Table of maximum atomic spin moment and gap between filled and empty levels: point defects in crystals that contain aluminium

This table holds calculated maximum atomic spin moment and gap between filled and empty levels for 8 point defects in crystals that contain aluminium. The method was PBEsol, and the program was CP2K. Structures come from an earlier relaxation with r2SCAN.

<table>
<tr><th>crystal</th><th>crystal structure</th><th>defect</th><th>max. spin moment of an atom (μB)</th><th>gap between filled and empty levels (eV)</th></tr>
<tr><td>AlN</td><td>zinc blende</td><td>Ni-doped, cell of 54 atoms</td><td>1.676</td><td>0.741</td></tr>
<tr><td>KAlSiO4</td><td>P6_3</td><td>Sb-doped, cell of 42 atoms</td><td>0.547</td><td>0.641</td></tr>
<tr><td>Al5As2P3</td><td>I-4m2</td><td>Al-on-P antisite (site 1 of 2), cell of 50 atoms</td><td>0.731</td><td>0.123</td></tr>
<tr><td>AlGa4InP6</td><td>P3m1</td><td>Ga vacancy (site 2 of 4), cell of 35 atoms</td><td>0.614</td><td>0.000</td></tr>
<tr><td>AlGa2InAs4</td><td>R3m</td><td>Ru-doped, cell of 48 atoms</td><td>0.514</td><td>0.000</td></tr>
<tr><td>Mg2AlAgS4</td><td>I-42m</td><td>Na-doped, cell of 40 atoms</td><td>0.087</td><td>0.000</td></tr>
<tr><td>AlBAs2</td><td>I2_12_12_1</td><td>B-on-As antisite (site 1 of 3), cell of 32 atoms</td><td>0.000</td><td>0.000</td></tr>
<tr><td>AlGa2In2P5</td><td>R3m</td><td>Ru-doped, cell of 30 atoms</td><td>0.503</td><td>0.000</td></tr>
</table>

The maximum atomic spin moment is largest for Ni-doped AlN and smallest for the B-on-As antisite in AlBAs2. Maximum atomic spin moment and gap between filled and empty levels tend to rise together in this table. An exception is the Al-on-P antisite in Al5As2P3. Its maximum atomic spin moment, 0.731 μB, is larger than that of Sb-doped KAlSiO4, 0.547 μB, but its gap between filled and empty levels, 0.123 eV, is smaller than the 0.641 eV of Sb-doped KAlSiO4.